**Calculated formation energy and lattice parameter a of crystals of space group P4/mmm that contain tin**

This entry gives the calculated formation energy and lattice parameter a for 10 crystals of space group P4/mmm that contain tin, obtained with r2SCAN+rVV10 in VASP 6.6.1.

```
crystal    formation energy (eV/atom)  a (Å)
NaScSn2O6                      −2.141  3.947
MgSnSe2                        −0.866  4.076
Sn2TeSe                        −0.333  4.357
NaLaSn2O6                      −2.458  4.012
MnNi6Sn                        −0.174  3.628
NaSn2BiO6                      −1.736  4.009
TiSnPb2O6                      −2.178  3.997
MgSnTe2                        −0.597  4.354
SnPb                            0.144  3.141
NaYSn2O6                       −2.365  3.973
```

The formation energy and the lattice parameter a show no clear relation in this table.